Computed work function and density of states near the Fermi level for films that contain hafnium

Listed are 7 films that contain hafnium with their work function and density of states near the Fermi level, each calculated with HSE06 in the unnamed code. The geometries come from an earlier relaxation with r2SCAN.

| crystal | crystal structure | film | work function (eV) | DOS within 0.2 eV of the Fermi level (states/eV per atom) |
|---|---|---|---|---|
| Hf2Ti2C3N(11-20) | R-3m | 6.3 Å | 3.03 | 0.30 |
| HfN(10-10) | NiAs type | 10.8 Å | 3.89 | 0.30 |
| HfTiNbN3(11-20) | P3m1 | 4.6 Å | 3.39 | 0.33 |
| Hf2TiN3(100) | P2_1/m | 5.4 Å | 3.85 | 0.19 |
| HfCu2P2(0001) | P-3m1 | 18.2 Å | 4.39 | 0.09 |
| Hf2Ta3(001) | C2/m | 8.7 Å | 3.37 | 0.75 |
| Hf2NbVN4(010) | Cm | 7.8 Å | 3.50 | 0.24 |

On the whole, the work function falls as the density of states near the Fermi level rises, though not in every case. A counterexample is HfN(10-10), whose density of states near the Fermi level of 0.30 states/eV per atom is higher than the 0.24 states/eV per atom of Hf2NbVN4(010), while its work function, 3.89 eV, is larger than the 3.50 eV found for Hf2NbVN4(010).